**Calculated mean nearest-neighbour distance and Fermi velocity for crystals that contain gold**

We ran LDA calculations in VASP for 11 crystals that contain gold, and the table shows the resulting mean nearest-neighbour distance and Fermi velocity. Keep in mind that the mean atomic mass comes from the chemical formula, not from the calculations.

```
crystal           mean nearest-neighbour distance (Å)  mean Fermi velocity (×10⁵ m/s)  mean atomic mass (u)
AuPd3 (Pmm2)                                     2.72                            2.18                   129
AuW (CsCl type)                                  2.75                            3.77                   190
Ti2CuAu (P4mm)                                   2.64                            4.03                    89
AuBiTe2 (P3m1)                                   2.78                            4.72                   165
NiAuPdSn (P3m1)                                  2.48                            4.81                   120
BaAu2 (P6/mmm)                                   2.97                            6.50                   177
NiAuSnSb (P3m1)                                  2.61                            7.51                   124
Au3Pd (I4/mmm)                                   2.82                            9.35                   174
LiCdAuSn (F-43m)                                 2.87                           10.44                   109
In3Au (Pmm2)                                     3.09                           12.52                   135
BeAu (CsCl type)                                 2.52                           13.24                   103
```

The Fermi velocity does not follow the mean atomic mass in any obvious pattern within this set. At the upper end of the Fermi velocity range is BeAu, with 13.24 ×10⁵ m/s. At the lower end is AuPd3, with 2.18 ×10⁵ m/s.